## Copper-doped crystals that contain sulfur, maximum gap near the Fermi level and distance to the site's neighbours

6 copper-doped crystals that contain sulfur, maximum gap near the Fermi level and distance to the site's neighbours. All values calculated with r2SCAN+rVV10 in the unnamed plane-wave code.

```
crystal	crystal structure	defect	max. gap near the Fermi level (eV)	mean distance to neighbours (Å)
SnS2	CdI2 type	Cu-doped, cell of 27 atoms	0.790	2.418
Sb2S3	Pnma	Cu-doped, cell of 40 atoms	1.038	2.400
Mg2ZnSe2S	Cmc2_1	Cu-doped, cell of 48 atoms	2.585	2.360
BeCd3Se2S2	Cmm2	Cu-doped, cell of 32 atoms	1.450	2.350
PtS	P4_2/m	Cu-doped, cell of 32 atoms	0.241	2.338
GeS	Pnma	Cu-doped, cell of 32 atoms	1.308	2.202
```

In this table, distance to the site's neighbours does not follow maximum gap near the Fermi level in any clear way. The distance to the site's neighbours of Cu-doped SnS2, 2.418 Å, is the largest in the table. That of Cu-doped GeS, 2.202 Å, is the smallest.